# Table of shear modulus and elastic constant C11 for crystals that contain carbon

The table lists the shear modulus and elastic constant C11 of 9 crystals that contain carbon, calculated with PET-MAD-S 1.6 in UPET.

```
crystal              shear modulus (GPa)  C11 (GPa)
NbSiGe2Sn2C2 (P3m1)                39.33        137
Si5C (P3m1)                        62.78        173
LaB2C2 (P4/mbm)                    94.86        339
HfMoC (P31m)                      111.50        368
NbVPC (P-6m2)                     142.75        364
CO2 (P4_12_12)                    146.17        373
TaMo2CN2 (P3m1)                   161.80        472
SiC (R3m)                         172.33        457
Ti2W3CN4 (P3m1)                   181.66        497
```

Across the table, a higher shear modulus and a higher elastic constant C11 generally occur together. Exceptions exist. One is NbVPC, whose shear modulus of 142.75 GPa is higher than the 111.50 GPa of HfMoC, while its elastic constant C11 of 364 GPa is lower than the 368 GPa of HfMoC.

The mean shear modulus is 91.48 GPa among the 3 crystals that contain silicon and 139.79 GPa among the rest. Ti2W3CN4 has the highest shear modulus (181.66 GPa) and NbSiGe2Sn2C2 the lowest shear modulus (39.33 GPa).